### Results for crystals that contain lanthanum: mean nearest-neighbour distance and maximum zone-centre phonon frequency without LO shift

We computed mean nearest-neighbour distance and maximum zone-centre phonon frequency without LO shift with MACE-MPA-0 in MACE for 14 crystals that contain lanthanum, and the table gives the results. The mean atomic mass column is not a result of the calculations but follows from the formula.

| crystal | mean nearest-neighbour distance (Å) | max. phonon at Γ, no LO shift (cm⁻¹) | mean atomic mass (u) |
|---|---|---|---|
| LaTa2AlO8 (P2) | 1.954 | 810.30 | 55 |
| La2TaAlO7 (Cmmm) | 2.125 | 785.43 | 54 |
| LaHf2AgO6 (P4/mmm) | 2.212 | 751.94 | 70 |
| La2ScTiO6 (Fm-3m) | 2.143 | 744.89 | 47 |
| KLaTiBiO6 (F-43m) | 2.171 | 744.83 | 53 |
| La3GeN3O2 (Fmm2) | 2.155 | 741.40 | 63 |
| LaScNiO4 (I4mm) | 1.997 | 689.82 | 44 |
| La2TiNiO6 (P4/mmm) | 2.085 | 667.54 | 48 |
| CaLaTiFeO6 (F-43m) | 2.112 | 662.90 | 38 |
| LaSc2AlO6 (R3) | 2.028 | 653.38 | 35 |
| LaGa2BiO6 (R32) | 2.083 | 632.16 | 58 |
| La2AlNiO6 (P4/mmm) | 2.070 | 590.78 | 46 |
| LaSO (Cmce) | 2.299 | 468.15 | 62 |
| LaFePS (P4/nmm) | 2.546 | 353.28 | 64 |

In this table, the maximum zone-centre phonon frequency without LO shift and the mean nearest-neighbour distance show no clear relation to each other. Of all entries, LaTa2AlO8 has the highest maximum zone-centre phonon frequency without LO shift, at 810.30 cm⁻¹, and LaFePS the lowest, at 353.28 cm⁻¹.